12 point defects in crystals that contain sulfur. Columns: maximum gap near the Fermi level, defect formation energy and maximum shift of a host atom. Values calculated with r2SCAN, run in the unnamed plane-wave code.

```json
[
  {"crystal": "MgCdSeS", "crystal structure": "P3m1", "defect": "S-on-Se antisite, cell of 36 atoms", "max. gap near the Fermi level (eV)": 1.997, "defect formation energy (eV)": -0.3, "max. shift of a host atom (Å)": 0.12},
  {"crystal": "SnPS3", "crystal structure": "Pc", "defect": "S-on-P antisite (site 2 of 2), cell of 40 atoms", "max. gap near the Fermi level (eV)": 1.205, "defect formation energy (eV)": 2.9, "max. shift of a host atom (Å)": 0.48},
  {"crystal": "ZrHfSO3", "crystal structure": "Pmm2", "defect": "Hf-on-Zr antisite, cell of 24 atoms", "max. gap near the Fermi level (eV)": 2.458, "defect formation energy (eV)": 0.0, "max. shift of a host atom (Å)": 0.02},
  {"crystal": "KAuS", "crystal structure": "Cmcm", "defect": "S vacancy, cell of 23 atoms", "max. gap near the Fermi level (eV)": 2.482, "defect formation energy (eV)": 2.5, "max. shift of a host atom (Å)": 0.38},
  {"crystal": "Cd2SeS", "crystal structure": "P-4m2", "defect": "S-on-Se antisite, cell of 32 atoms", "max. gap near the Fermi level (eV)": 1.248, "defect formation energy (eV)": -0.1, "max. shift of a host atom (Å)": 0.09},
  {"crystal": "TiSn3SeS7", "crystal structure": "–", "defect": "Se-on-S antisite (site 3 of 5), sheet, cell of 36 atoms", "max. gap near the Fermi level (eV)": 0.799, "defect formation energy (eV)": 0.2, "max. shift of a host atom (Å)": 0.04},
  {"crystal": "Cd4SeS3", "crystal structure": "Pmm2", "defect": "Se vacancy, cell of 31 atoms", "max. gap near the Fermi level (eV)": 1.631, "defect formation energy (eV)": 3.0, "max. shift of a host atom (Å)": 0.73},
  {"crystal": "ThRbCuS3", "crystal structure": "Cmcm", "defect": "Cu vacancy, cell of 35 atoms", "max. gap near the Fermi level (eV)": 2.469, "defect formation energy (eV)": 1.5, "max. shift of a host atom (Å)": 0.24},
  {"crystal": "Pb7TeSeS5", "crystal structure": "R3m", "defect": "S vacancy (site 3 of 5), cell of 41 atoms", "max. gap near the Fermi level (eV)": 0.573, "defect formation energy (eV)": 2.5, "max. shift of a host atom (Å)": 0.18},
  {"crystal": "SiS2", "crystal structure": "I-42d", "defect": "Si-on-S antisite, cell of 24 atoms", "max. gap near the Fermi level (eV)": 1.509, "defect formation energy (eV)": 2.7, "max. shift of a host atom (Å)": 0.18},
  {"crystal": "Sn3Pb3Se5S", "crystal structure": "P3m1", "defect": "Sn vacancy (site 2 of 3), cell of 35 atoms", "max. gap near the Fermi level (eV)": 0.379, "defect formation energy (eV)": 0.9, "max. shift of a host atom (Å)": 0.33},
  {"crystal": "Ga4In2SeS5", "crystal structure": "–", "defect": "S vacancy (site 1 of 5), sheet, cell of 35 atoms", "max. gap near the Fermi level (eV)": 0.970, "defect formation energy (eV)": 3.5, "max. shift of a host atom (Å)": 0.38}
]
```

Range of defect formation energy: from -0.3 eV for the S-on-Se antisite in MgCdSeS to 3.5 eV for the S vacancy in Ga4In2SeS5. In most rows a higher defect formation energy goes with a larger maximum shift of a host atom.

The S vacancy in Pb7TeSeS5 and the Sn vacancy in Sn3Pb3Se5S go against the trend. Defect formation energy: 2.5 eV and 0.9 eV. Maximum shift of a host atom: 0.18 Å and 0.33 Å, so the maximum shift of a host atom of the S vacancy in Pb7TeSeS5 is smaller. The Hf-on-Zr antisite in ZrHfSO3 against the S-on-Se antisite in MgCdSeS is a further case. The defect formation energy of the Hf-on-Zr antisite in ZrHfSO3 is higher (0.0 eV against -0.3 eV), while its maximum shift of a host atom, at 0.02 Å, is smaller than the 0.12 Å found for the S-on-Se antisite in MgCdSeS. All defects are neutral, and defect energies are given for exchange of atoms with the pure elements.